This table holds the minimum direct gap and electron affinity that I calculated for 7 sheets that contain chlorine. The calculations were done with LDA in SIESTA. Before these calculations, I had relaxed the crystal structures with PBE+D3(BJ).

```
crystal               form  minimum direct gap (eV)  electron affinity (eV)
MgZnCl4       single layer                    5.030                     3.1
ZrCl2         single layer                    1.669                     3.2
NbS2Cl2       single layer                    1.572                     4.2
CuTe2Cl           3 layers                    0.712                     4.7
Re3Se4Cl      single layer                    1.283                     5.3
Re3S4Cl       single layer                    1.451                     5.5
Zr2TiSnN4Cl4  single layer                    1.285                     5.5
```

Sorting by electron affinity shows a tendency: the crystals with a larger electron affinity mostly have a smaller minimum direct gap. Re3S4Cl and CuTe2Cl are an exception. Re3S4Cl has the larger electron affinity (5.5 eV against 4.7 eV). Yet its minimum direct gap is larger, at 1.451 eV against 0.712 eV.